We calculate band gaps for 9 crystals of space group P3m1 that contain nitrogen with PBE0, using PySCF, and list them below. The crystal structures come from an earlier relaxation with PBE. The atomic mass column needs no calculation. Each value derives from the formula.

| crystal | mean atomic mass (u) | band gap (eV) |
|---|---|---|
| CdGePN | 58 | 1.788 |
| ScInN2 | 47 | 2.955 |
| YGaN2 | 47 | 2.544 |
| InAlN2 | 42 | 2.615 |
| InBN2 | 38 | 2.575 |
| ScGaN2 | 36 | 3.867 |
| ScAlN2 | 25 | 5.131 |
| ScBN2 | 21 | 3.971 |
| AlBN2 | 16 | 6.323 |

Crystals with a larger band gap tend to have a lower mean atomic mass. Not every pair follows the rule. The band gap of ScInN2 is larger than that of InBN2, 2.955 eV against 2.575 eV, yet its mean atomic mass, 47 u, is higher than that of InBN2, 38 u.